# Results for point defects in crystals that contain sulfur: defect formation energy, outward shift of the neighbours and maximum shift of a host atom

The table lists the defect formation energy, outward shift of the neighbours and maximum shift of a host atom of 8 point defects in crystals that contain sulfur, as calculated at the rev-vdW-DF2 level with VASP.

```
crystal,crystal structure,defect,defect formation energy (eV),mean outward shift of neighbours (Å),max. shift of a host atom (Å)
Mo4TeSe4S3,P3m1,"S vacancy (site 1 of 3), cell of 35 atoms",3.431,0.032,0.14
SbSI,Pnma,"Sb-on-S antisite, cell of 24 atoms",1.782,0.083,0.23
Pt2TeSeS2,P3m1,"Pt-on-Se antisite, cell of 24 atoms",0.928,-0.044,0.21
Pt3Te2Se2S2,P3m1,"Se vacancy (site 2 of 2), cell of 35 atoms",1.919,-0.027,0.13
WMo3Te4S4,Pm,"Mo vacancy (site 2 of 3), cell of 23 atoms",3.552,-0.024,0.51
Mo4Se7S,P3m1,"Mo vacancy (site 4 of 4), cell of 35 atoms",5.485,0.037,0.18
Hg2SO4,P2/c,"Hg vacancy, cell of 27 atoms",2.158,-0.072,0.58
Mo2Se3S,P3m1,"Se vacancy (site 3 of 3), cell of 23 atoms",2.962,-0.039,0.05
```

The outward shift of the neighbours and the maximum shift of a host atom appear to be unrelated within this set. When the crystals are divided according to whether they contain selenium, mean maximum shifts of a host atom of 0.14 Å (for the 5 that do) and 0.44 Å (for the others) are found. Of all entries, the Hg vacancy in Hg2SO4 has the largest maximum shift of a host atom and the Se vacancy in Mo2Se3S the smallest, with 0.58 Å and 0.05 Å respectively. The defects are treated as neutral, and their energies refer to atoms exchanged with the pure elements.